The table below gives the calculated effective hole mass, volume per atom and minimum direct gap of 14 crystals that contain zinc, obtained with PBEsol in VASP 6.6.1.

| crystal | hole mass (mₑ) | volume per atom (Å³) | minimum direct gap (eV) |
|---|---|---|---|
| ZnSeO3 (Pbca) | 2.7 | 13.444 | 4.056 |
| ZrZnBr6 (R-3) | 0.7 | 27.231 | 2.147 |
| CaMg2ZnCd2Se6 (Cm) | 0.5 | 27.481 | 1.441 |
| Mg4ZnSnO6 (P2/m) | 1.7 | 10.579 | 1.333 |
| MgZn7Te8 (Pm) | 0.2 | 28.651 | 1.269 |
| MgZn5Te6 (P3m1) | 0.2 | 28.795 | 1.253 |
| ZnCr2O4 (I4_1/amd) | 2.3 | 10.122 | 1.222 |
| SrZnTeSe (R3m) | 0.4 | 26.563 | 1.187 |
| Zn3HgPbS5 (R3m) | 0.6 | 22.804 | 1.048 |
| MgZn5O6 (C222) | 0.5 | 11.843 | 1.005 |
| Zn3In2GeO8 (Cm) | 3.1 | 11.800 | 0.945 |
| Zn2Cd4Te5Se (Pmm2) | 0.1 | 31.029 | 0.634 |
| ZnCu2GeS4 (I-42m) | 0.3 | 18.201 | 0.440 |
| Zn3CdTeSeS2 (Cm) | 0.2 | 23.436 | 0.393 |

Of these crystals, Zn2Cd4Te5Se has the largest volume per atom, at 31.029 Å³, whilst ZnCr2O4 has the smallest volume per atom, at 10.122 Å³. In most cases a crystal with a larger volume per atom has a smaller effective hole mass. The tendency does not hold for ZrZnBr6 against ZnCu2GeS4: the volume per atom is larger for ZrZnBr6 (27.231 Å³ against 18.201 Å³), whereas its effective hole mass is larger (0.7 mₑ against 0.3 mₑ). Of the crystals listed, 5 contain oxygen. Their mean volume per atom is 11.558 Å³, compared with 26.021 Å³ for the rest.